# The maximum shift of a host atom and outward shift of the neighbours of silicon vacancies in crystals that contain germanium

The table below lists the maximum shift of a host atom and outward shift of the neighbours of 16 silicon vacancies in crystals that contain germanium, all calculated with SevenNet-l3i5 in SevenNet.

```
crystal      crystal structure                                                defect  max. shift of a host atom (Å)  mean outward shift of neighbours (Å)
Si5Ge2C3                    C2            Si vacancy (site 2 of 3), cell of 29 atoms                           0.73                                 0.518
Si5Ge                     P3m1            Si vacancy (site 3 of 5), cell of 23 atoms                           0.76                                 0.507
Si5GeN8                    I-4            Si vacancy (site 1 of 2), cell of 27 atoms                           0.24                                 0.240
Si4Ge3Sn4C5                 Pm            Si vacancy (site 2 of 4), cell of 31 atoms                           2.40                                 0.064
PdPt7Si7Ge                  Pm            Si vacancy (site 4 of 5), cell of 31 atoms                           0.20                                 0.007
SiGeSn                    P3m1  Si vacancy (next to 3 Ge and 1 Sn), cell of 23 atoms                           0.42                                -0.218
Si4Ge5Sn                   R3m            Si vacancy (site 3 of 4), cell of 29 atoms                           0.36                                -0.229
Si5Ge3C2                    C2            Si vacancy (site 2 of 3), cell of 29 atoms                           0.30                                -0.232
Si9Ge                       Cm            Si vacancy (site 7 of 9), cell of 29 atoms                           0.35                                -0.245
Si11Ge                   P-4m2            Si vacancy (site 3 of 6), cell of 47 atoms                           0.26                                -0.252
Si7Ge5                      Cm            Si vacancy (site 2 of 7), cell of 35 atoms                           0.30                                -0.258
SiGe2                       Pm            Si vacancy (site 4 of 4), cell of 23 atoms                           0.33                                -0.270
Si3Ge                     P3m1            Si vacancy (site 7 of 9), cell of 47 atoms                           0.45                                -0.270
SiGe                        Cm  Si vacancy (next to 2 Ge and 2 Si), cell of 35 atoms                           0.43                                -0.274
Si3Ge13                     Cm            Si vacancy (site 1 of 2), cell of 31 atoms                           0.38                                -0.296
Si7Ge2Sn                   R3m            Si vacancy (site 7 of 7), cell of 29 atoms                           0.58                                -0.316
```

Knowing the maximum shift of a host atom of a crystal in this table does not say much about its outward shift of the neighbours. For the 3 crystals that contain carbon, the average maximum shift of a host atom comes to 1.14 Å, against 0.39 Å for the remaining crystals. The maximum shift of a host atom ranges from 0.20 Å for the Si vacancy in PdPt7Si7Ge up to 2.40 Å for the Si vacancy in Si4Ge3Sn4C5.